This table gives calculated values of the Young's modulus and bulk modulus for 17 crystals of space group C2. The calculations used SevenNet-0 and were carried out in SevenNet 0.13.0.

| crystal | Young's modulus (GPa) | bulk modulus (GPa) |
|---|---|---|
| ZrHfN2 | 257.8 | 268.60 |
| ZrSi3Ge2N8 | 190.9 | 162.77 |
| CdSi2GeO7 | 160.2 | 153.84 |
| YScTaNbO8 | 149.4 | 146.18 |
| CdSi2SnO7 | 149.3 | 143.38 |
| LaYTa2O8 | 146.5 | 132.93 |
| Co4RuMo3 | 145.3 | 251.18 |
| CdSi2PbO7 | 118.3 | 117.78 |
| ZrHf5N2 | 106.2 | 159.83 |
| ZrHf5C2 | 77.1 | 78.95 |
| SnCO4 | 66.2 | 81.79 |
| LiTaNbAgO6 | 49.1 | 73.71 |
| AlGa3Cd2S8 | 48.4 | 34.81 |
| Li2Ga2SeS3 | 46.4 | 36.26 |
| FePdSn2Pb2 | 39.9 | 69.06 |
| TiHg4GeSe8 | 23.8 | 19.09 |
| Mg10GaBi | 20.2 | 37.40 |

Among the crystals in the table, ZrHfN2 has the highest Young's modulus, at 257.8 GPa, and Mg10GaBi has the lowest Young's modulus, at 20.2 GPa. The table shows a tendency for the bulk modulus to increase along with the Young's modulus, such that crystals with a higher Young's modulus mostly have a higher bulk modulus. A counterexample is provided by CdSi2GeO7 and Co4RuMo3. With a Young's modulus of 160.2 GPa, CdSi2GeO7 exceeds the 145.3 GPa of Co4RuMo3 in this respect, yet its bulk modulus is lower: 153.84 GPa, as opposed to 251.18 GPa for Co4RuMo3. For the crystals CdSi2GeO7 160.2 GPa, CdSi2SnO7 149.3 GPa, CdSi2PbO7 118.3 GPa, related by substitution of one element down a group of the periodic table, each step brings a decrease in the Young's modulus. LaYTa2O8 and Co4RuMo3 have nearly the same Young's modulus, 146.5 GPa and 145.3 GPa, yet their bulk moduli differ clearly, at 132.93 GPa and 251.18 GPa. A comparison of averages gives a mean Young's modulus of 185.0 GPa for the 3 crystals that contain nitrogen, against 88.6 GPa for all other entries.